Volume per atom and Fermi velocity in a set of crystals of space group P4/mmm

We used VASP with TM to calculate the volume per atom and Fermi velocity of 9 crystals of space group P4/mmm. The table shows what came out. The mean atomic mass in the table is not a calculated result, since it follows directly from the formula.

| crystal | volume per atom (Å³) | mean atomic mass (u) | mean Fermi velocity (×10⁵ m/s) |
|---|---|---|---|
| AgPd2Sn | 16.449 | 109.9 | 5.139 |
| MnZn2 | 16.273 | 61.9 | 4.496 |
| TiRh | 14.691 | 75.4 | 3.461 |
| MnCd2 | 21.317 | 93.3 | 5.963 |
| AlNi2Cu | 11.106 | 52.0 | 4.443 |
| CuPd2Sn | 15.109 | 98.8 | 6.816 |
| MnSn2 | 21.480 | 97.5 | 5.622 |
| AuPd2Sn | 16.539 | 132.1 | 4.629 |
| TiAl2Pt | 15.049 | 74.2 | 3.792 |

Of all the crystals in the table, CuPd2Sn has the highest Fermi velocity (6.816 ×10⁵ m/s) and TiRh the lowest (3.461 ×10⁵ m/s). In general, the Fermi velocity and the volume per atom go up together, although not in every case. CuPd2Sn and AuPd2Sn depart from this pattern. The Fermi velocity is higher for CuPd2Sn (6.816 ×10⁵ m/s) than for AuPd2Sn (4.629 ×10⁵ m/s), yet the volume per atom of CuPd2Sn, at 15.109 Å³, is smaller than the 16.539 Å³ found for AuPd2Sn. MnZn2 and AlNi2Cu have nearly the same Fermi velocity (4.496 ×10⁵ m/s and 4.443 ×10⁵ m/s), but their volumes per atom are clearly different (16.273 Å³ and 11.106 Å³). In CuPd2Sn 6.816 ×10⁵ m/s, AgPd2Sn 5.139 ×10⁵ m/s, AuPd2Sn 4.629 ×10⁵ m/s, only one element is replaced, each time by the one below it in the same group, and the Fermi velocity keeps falling.